Crystals that contain zirconium, mean nearest-neighbour distance and bulk modulus

Listed below are the mean nearest-neighbour distance and bulk modulus of 10 crystals that contain zirconium, as calculated with r2SCAN+rVV10 in the unnamed code.

```
crystal	mean nearest-neighbour distance (Å)	bulk modulus (GPa)
ZrGe3O8 (Cmmm)	1.907	242
La2Zr2O7 (Fd-3m)	2.165	174
CaZr2PbO6 (Cmmm)	2.180	166
SrCaZr2O6 (Cmmm)	2.174	162
Ba2ZrGeO6 (Amm2)	2.082	130
ZrMoS4 (P-6m2)	2.492	49
Zr2TiSnN4Cl4 (Fmm2)	2.200	44
ZrWTe2S2 (P-6m2)	2.688	42
ZrPdS4 (P2/m)	2.451	38
ZrTe5 (Cmcm)	2.884	25
```

In most cases, the crystal with the larger mean nearest-neighbour distance has the lower bulk modulus. CaZr2PbO6 and Ba2ZrGeO6 go against this tendency. With a mean nearest-neighbour distance of 2.180 Å, CaZr2PbO6 is above Ba2ZrGeO6 (2.082 Å), while the bulk modulus of CaZr2PbO6, 166 GPa, is higher than that of Ba2ZrGeO6, 130 GPa. The mean nearest-neighbour distance is almost equal for La2Zr2O7 (2.165 Å) and Zr2TiSnN4Cl4 (2.200 Å). Their bulk modulus differs clearly, with 174 GPa against 44 GPa.